The table lists the density, volume per atom, longitudinal speed of sound and elastic constant C44 of 17 crystals of four elements. All values were calculated with SevenNet-l3i5 in SevenNet 0.13.0.

| crystal | structure | density (g/cm³) | volume per atom (Å³) | longitudinal speed of sound (km/s) | C44 (GPa) |
|---|---|---|---|---|---|
| HfTi2CN2 | I4mm | 8.15 | 10.668 | 7.5 | 136 |
| Ti2SnPb3O9 | P4mm | 7.47 | 14.526 | 3.5 | 4 |
| Lu2ScAlO6 | R3 | 7.25 | 11.857 | 6.1 | 80 |
| Sr2TiPbO6 | Fm-3m | 6.27 | 13.941 | 6.0 | 56 |
| La2HSe2F | P-6m2 | 6.11 | 20.643 | 4.5 | 37 |
| BaCaSn2O6 | P4/mmm | 6.03 | 14.057 | 6.5 | 68 |
| Ba2TiVO6 | P4/mmm | 6.01 | 12.981 | 6.4 | 97 |
| Ba2TiCrO6 | P4/mmm | 5.98 | 13.058 | 6.6 | 97 |
| Sc2SnPbO6 | R-3 | 5.83 | 14.567 | 5.7 | 46 |
| LaFeSO2 | P4/mmm | 5.83 | 14.755 | 5.3 | 21 |
| Y2Sc2GaN5 | R3m | 5.42 | 12.495 | 7.5 | 91 |
| La2HS2F | P-6m2 | 5.25 | 19.065 | 4.9 | 33 |
| AlGa4SbAs4 | I-4m2 | 4.85 | 24.886 | 4.4 | 33 |
| MgScInC | P-6m2 | 4.31 | 18.898 | 4.5 | 16 |
| KNaNb2O6 | R3 | 4.27 | 13.363 | 5.7 | 11 |
| Ti5AlSiC3 | R3m | 4.25 | 12.901 | 8.1 | 83 |
| AlGa3In2P6 | P3m1 | 3.99 | 22.586 | 5.3 | 32 |

The elastic constant C44 of HfTi2CN2 is the highest in this set, at 136 GPa. At the other end, Ti2SnPb3O9 has an elastic constant C44 of 4 GPa. Sorting by longitudinal speed of sound roughly sorts the crystals by elastic constant C44 as well. Where the longitudinal speed of sound is higher, the elastic constant C44 is usually higher. The trend does not hold for KNaNb2O6 and La2HSe2F. KNaNb2O6 has a higher longitudinal speed of sound than La2HSe2F (5.7 km/s and 4.5 km/s). Its elastic constant C44 of 11 GPa is still lower than the 37 GPa of La2HSe2F. 3 crystals in the table contain barium. Their mean elastic constant C44 is 87 GPa. The remaining crystals average 48 GPa.